# Density, lattice parameter a, band gap and formation energy of crystals of space group R32

Values of density, lattice parameter a, band gap and formation energy for 6 crystals of space group R32. They were calculated in SIESTA with optB88-vdW.

| crystal | density (g/cm³) | a (Å) | band gap (eV) | formation energy (eV/atom) |
|---|---|---|---|---|
| LaScAl2O6 | 5.252 | 5.3042 | 3.7 | −3.58 |
| LaLuAl2O6 | 7.163 | 5.3572 | 4.7 | −3.63 |
| LaAl2BiO6 | 7.390 | 5.4233 | 2.6 | −3.04 |
| Y2TiPbO6 | 5.817 | 5.8895 | 1.4 | −3.03 |
| Y2ZrPbO6 | 6.247 | 5.9827 | 2.0 | −3.14 |
| Y2SnPbO6 | 6.388 | 5.9882 | 0.9 | −2.56 |

- Band gap and lattice parameter a tend to move in opposite directions. Where the band gap is larger, the lattice parameter a is mostly smaller.
- LaLuAl2O6 goes against this: its band gap is larger than that of LaScAl2O6 (4.7 eV against 3.7 eV), yet its lattice parameter a is larger (5.3572 Å against 5.3042 Å).
- The lattice parameter a of Y2SnPbO6 is 5.9882 Å, the largest here. The lattice parameter a of LaScAl2O6 is 5.3042 Å, the smallest here.